Here we list Fermi velocity, density of states near the Fermi level and mean nearest-neighbour distance for 9 crystals of three elements. The calculations used PBE+rVV10L and were run in VASP 6.6.1.

```
crystal	structure	mean Fermi velocity (×10⁵ m/s)	DOS within 0.2 eV of the Fermi level (states/eV per atom)	mean nearest-neighbour distance (Å)
SrTlHg2	Heusler	8.397	0.54	3.316
Ti2AlCu	P3m1	2.650	0.58	2.682
MnZnNi2	Pmmm	4.503	0.44	2.508
Ti2AlRu	P3m1	2.566	0.86	2.645
NaSrHg2	Heusler	5.451	0.87	3.342
ZrMoN2	R-3m	4.800	0.54	2.221
NbVC2	P4/mmm	4.938	0.53	2.168
Ti2AlPt	P3m1	2.476	0.77	2.710
LiPd2Ge	Heusler	7.060	0.46	2.621
```

- The largest mean nearest-neighbour distance belongs to NaSrHg2 (3.342 Å). The smallest mean nearest-neighbour distance belongs to NbVC2 (2.168 Å).
- Sorting by mean nearest-neighbour distance roughly sorts by density of states near the Fermi level too. Crystals with a larger mean nearest-neighbour distance mostly have a higher density of states near the Fermi level.
- The trend does not hold for SrTlHg2 and Ti2AlRu. Mean nearest-neighbour distance: 3.316 Å for SrTlHg2, 2.645 Å for Ti2AlRu. Density of states near the Fermi level: 0.54 states/eV per atom for SrTlHg2, 0.86 states/eV per atom for Ti2AlRu. So SrTlHg2 has the larger mean nearest-neighbour distance, but its density of states near the Fermi level is lower.
- MnZnNi2 and NbVC2 are another exception. MnZnNi2 has the larger mean nearest-neighbour distance (2.508 Å against 2.168 Å), but its density of states near the Fermi level is lower: 0.44 states/eV per atom against 0.53 states/eV per atom.
- SrTlHg2 and NaSrHg2 have nearly the same mean nearest-neighbour distance (3.316 Å and 3.342 Å). Their density of states near the Fermi level differs clearly: 0.54 states/eV per atom against 0.87 states/eV per atom.